Ionisation energy, band gap, surface energy and mean nearest-neighbour distance of films that contain selenium: Calculated Values

For 9 films that contain selenium, the ionisation energy, band gap, surface energy and mean nearest-neighbour distance were calculated with r2SCAN using VASP 6.6.1, and the table gives the results.

```
crystal          crystal structure    film  ionisation energy (eV)  band gap (eV)  surface energy (J/m²)  mean nearest-neighbour distance (Å)
CdSe(110)              zinc blende   8.7 Å                   6.002           1.78                   0.35                                2.605
Cd3TeSe2(110)               Cmc2_1   8.7 Å                   5.921           1.92                   0.27                                2.631
GaTlSe2(100)                I4/mcm   4.0 Å                   5.824           1.15                   0.25                                2.639
Mg2SeS(110)                 P4/mmm  10.6 Å                   5.749           3.08                   0.40                                2.591
MgHgTeSe(11-20)                R3m   6.7 Å                   5.547           1.76                   0.31                                2.628
Li2Se(111)            antifluorite   6.9 Å                   4.872           3.80                   0.34                                2.552
PbSe(001)                rock salt  12.4 Å                   4.633           1.38                   0.20                                2.859
Na4SeS(101)                 P4/mmm  11.5 Å                   4.166           2.82                   0.28                                2.827
SnSe(001)                rock salt  15.0 Å                   4.009           0.24                   0.20                                2.845
```

The band gap and the surface energy mostly rise together across the table. Cd3TeSe2(110) and MgHgTeSe(11-20) run against this tendency: Cd3TeSe2(110) has the larger band gap (1.92 eV against 1.76 eV), yet its surface energy is lower, 0.27 J/m² against 0.31 J/m².